The maximum atomic spin moment and maximum shift of a host atom of point defects in crystals that contain oxygen

Calculations with VASP at the r2SCAN level furnish the maximum atomic spin moment and maximum shift of a host atom of the 9 point defects in crystals that contain oxygen collected in the following table.

| crystal | crystal structure | defect | max. spin moment of an atom (μB) | max. shift of a host atom (Å) |
|---|---|---|---|---|
| MnAl2O4 | spinel | Mn vacancy, cell of 27 atoms | 4.168 | 0.2 |
| WO3 | ReO3 type | W vacancy, cell of 31 atoms | 0.792 | 0.0 |
| MgZnO2 | P3m1 | Zn vacancy, cell of 35 atoms | 0.292 | 0.4 |
| MgZn3O4 | Pmm2 | Zn vacancy (site 2 of 2), cell of 31 atoms | 0.283 | 0.2 |
| CrGaO3 | R3c | Ga-on-Cr antisite, cell of 40 atoms | 2.901 | 0.0 |
| Ba2ZnMoO6 | Fm-3m | Zn vacancy, cell of 39 atoms | 0.161 | 0.1 |
| BPO4 | I-4 | B-on-P antisite, cell of 30 atoms | 0.413 | 0.2 |
| Mg2Zr3O8 | P6_3mc | Zr vacancy, cell of 25 atoms | 0.676 | 0.6 |
| HfTiO4 | P2_1/m | Ti vacancy, cell of 23 atoms | 0.771 | 0.7 |

One looks in vain here for a systematic link between the maximum shift of a host atom and the maximum atomic spin moment.